Calculated maximum atomic spin moment and density of states near the Fermi level of crystals that contain chromium

For 11 crystals that contain chromium, we calculated the maximum atomic spin moment and density of states near the Fermi level with r2SCAN, using VASP 6.6.1, and the results are collected in the table below. Before these calculations, the structures had been relaxed with PBE.

```
crystal            max. spin moment of an atom (μB)  DOS within 0.2 eV of the Fermi level (states/eV per atom)
Cr2Te3 (R-3)                                   3.44                                                       0.23
ZrTiCrN3 (Imm2)                                2.81                                                       0.31
CrN (rock salt)                                2.86                                                       0.37
CrAu4 (I4/m)                                   3.91                                                       0.39
NbCrC2 (R-3m)                                  2.36                                                       0.39
Sr2CrO4 (I4/mmm)                               2.01                                                       0.42
CrAs (NiAs type)                               3.11                                                       0.49
Cr2CoPb (Heusler)                              3.40                                                       0.54
Zr2CrB2 (P4/mbm)                               2.10                                                       0.63
CrPb (NiAs type)                               3.66                                                       0.64
Cr2GaCo (Heusler)                              2.81                                                       1.08
```

- The highest density of states near the Fermi level in the table belongs to Cr2GaCo (1.08 states/eV per atom), and the lowest belongs to Cr2Te3 (0.23 states/eV per atom).
- The density of states near the Fermi level does not follow the maximum atomic spin moment in any evident way across this set.
- With an almost equal maximum atomic spin moment, 2.86 μB for CrN and 2.81 μB for Cr2GaCo, the two crystals still differ clearly in their density of states near the Fermi level: 0.37 states/eV per atom against 1.08 states/eV per atom.